## Table of outward shift of the neighbours and maximum shift of a host atom for phosphorus vacancies

The table lists outward shift of the neighbours and maximum shift of a host atom for 6 phosphorus vacancies, calculated at the r2SCAN+D3(BJ) level with the unnamed code.

\begin{tabular}{lrrrr}
\hline
crystal & crystal structure & defect & mean outward shift of neighbours (Å) & max. shift of a host atom (Å) \\
\hline
Al3B2AsP4 & R3m & P vacancy (site 3 of 4), cell of 39 atoms & 0.3 & 0.27 \\
GaInP2 & R-3m & P vacancy, cell of 27 atoms & 0.2 & 0.24 \\
AlB2PN2 & Cm & P vacancy, cell of 35 atoms & -0.1 & 0.58 \\
AlP & zinc blende & P vacancy, cell of 53 atoms & -0.1 & 0.15 \\
Ga4PN3 & P-43m & P vacancy, cell of 63 atoms & -0.2 & 0.20 \\
Al3Ga2Sb3P2 & R3m & P vacancy (site 2 of 2), cell of 39 atoms & -0.5 & 2.21 \\
\hline
\end{tabular}

The outward shifts of the neighbours span −0.5 Å (the P vacancy in Al3Ga2Sb3P2) to 0.3 Å (the P vacancy in Al3B2AsP4). In this set, maximum shifts of a host atom and outward shifts of the neighbours vary without any clear connection.